We calculated the formation energy, mean nearest-neighbour distance and density of 11 crystals of four elements with r2SCAN, running the calculations in VASP 6.6.1. The table gathers the results.

| crystal | formation energy (eV/atom) | mean nearest-neighbour distance (Å) | density (g/cm³) |
|---|---|---|---|
| Si5Ge4SnC2 (Cm) | 0.22 | 2.131 | 4.37 |
| MgGe2SnAs4 (Cm) | 0.10 | 2.504 | 4.85 |
| CuAgP2Se2 (Pmc2_1) | −0.11 | 2.266 | 5.15 |
| Cd3Hg2Te3Se2 (R3m) | −0.45 | 2.744 | 6.47 |
| Ta3Nb3As5P (Cm) | −0.77 | 2.588 | 9.87 |
| Mg2ZnCdTe4 (Cm) | −0.80 | 2.731 | 4.67 |
| Hf2Ta2NbC5 (Imm2) | −0.92 | 2.247 | 12.44 |
| Al6Ni2PtRh3 (P4mm) | −0.97 | 2.541 | 8.38 |
| HfNb2CN2 (P-3m1) | −1.25 | 2.207 | 9.80 |
| Hf4Ti2CN5 (P-3m1) | −1.71 | 2.210 | 11.16 |
| Hf3TiNb2N6 (P-3m1) | −1.73 | 2.208 | 10.77 |

Of all the crystals listed, Si5Ge4SnC2 has the highest formation energy and Hf3TiNb2N6 the lowest formation energy, with 0.22 eV/atom and −1.73 eV/atom. In this table, formation energy and density tend to pull against each other, with a higher formation energy in most cases pairing with a lower density.

Not every pair follows this rule. CuAgP2Se2 has a higher formation energy than Mg2ZnCdTe4 (−0.11 eV/atom against −0.80 eV/atom), yet its density is higher: 5.15 g/cm³ against 4.67 g/cm³. Splitting the table helps here. Crystals that contain nitrogen, 3 in all, average −1.56 eV/atom in formation energy, and the rest average −0.46 eV/atom.